Each row of the table is one of 19 germanium vacancies, and the columns give the defect formation energy, outward shift of the neighbours and maximum shift of a host atom. These values were obtained by calculation with SevenNet-l3i5 in SevenNet.

| crystal | crystal structure | defect | defect formation energy (eV) | mean outward shift of neighbours (Å) | max. shift of a host atom (Å) |
|---|---|---|---|---|---|
| SiGe | Imm2 | Ge vacancy (site 2 of 5), cell of 29 atoms | 2.0 | -0.63 | 2.19 |
| Si2Ge5Sn | P3m1 | Ge vacancy (site 4 of 5), cell of 31 atoms | 1.4 | -0.31 | 0.34 |
| Si3Ge5Sn2 | Cm | Ge vacancy (site 4 of 5), cell of 29 atoms | 1.6 | -0.63 | 2.22 |
| SiGe9 | R3m | Ge vacancy (site 2 of 9), cell of 29 atoms | 1.6 | -0.40 | 0.46 |
| Si5Ge6Sn | Pm | Ge vacancy (site 5 of 6), cell of 23 atoms | 2.6 | -0.27 | 0.35 |
| Ge5C | I-4m2 | Ge vacancy (site 1 of 3), cell of 29 atoms | 0.1 | -0.43 | 0.51 |
| TiNbGe4 | F222 | Ge vacancy (14-fold site), cell of 35 atoms | 1.0 | -0.06 | 0.30 |
| Ti3GeO8 | C2/m | Ge vacancy, cell of 47 atoms | 9.2 | 0.19 | 0.22 |
| W2MoSi4Ge2 | Fmm2 | Ge vacancy, cell of 26 atoms | 0.4 | -0.04 | 0.38 |
| SiGe3 | R-3m | Ge vacancy (site 3 of 3), cell of 31 atoms | 1.3 | -0.38 | 0.46 |
| Si2Ge3Sn | Imm2 | Ge vacancy (next to 2 Ge and 2 Si), cell of 29 atoms | 2.2 | -0.34 | 0.50 |
| SiGeN2O | Cm | Ge vacancy, −1.5% biaxial strain in the (001) plane, cell of 34 atoms | 9.5 | 0.08 | 0.21 |
| Si3Ge2C | P3m1 | Ge vacancy (site 1 of 4), cell of 35 atoms | 0.3 | -0.45 | 0.47 |
| Mn3Ge | Cu3Au type | Ge vacancy, cell of 31 atoms | 2.7 | -0.08 | 0.08 |
| Ge | P6_3/mmc | Ge vacancy, cell of 35 atoms | 1.5 | -0.40 | 0.41 |
| Si2GeN4 | P2_1/m | Ge vacancy, cell of 27 atoms | 8.7 | 0.11 | 0.20 |
| GaAuGeTe4 | I-4 | Ge vacancy, cell of 34 atoms | 1.3 | -0.51 | 0.53 |
| Zn3Al2Ge3N8 | Cmm2 | Ge vacancy (site 2 of 2), cell of 31 atoms | 3.8 | 0.57 | 1.03 |
| Ge2SiN4 | Cc | Ge vacancy (site 1 of 2), cell of 27 atoms | 8.1 | 0.01 | 0.08 |

There is a tendency here, though not a strict law. A larger maximum shift of a host atom generally goes with a smaller outward shift of the neighbours. The Ge vacancy in Zn3Al2Ge3N8 and the Ge vacancy in Si2Ge5Sn run against this tendency. The Ge vacancy in Zn3Al2Ge3N8 has the larger maximum shift of a host atom of the two (1.03 Å and 0.34 Å), while its outward shift of the neighbours is larger (0.57 Å and -0.31 Å).

The defect energies are for neutral defects, with atoms exchanged with the pure elements.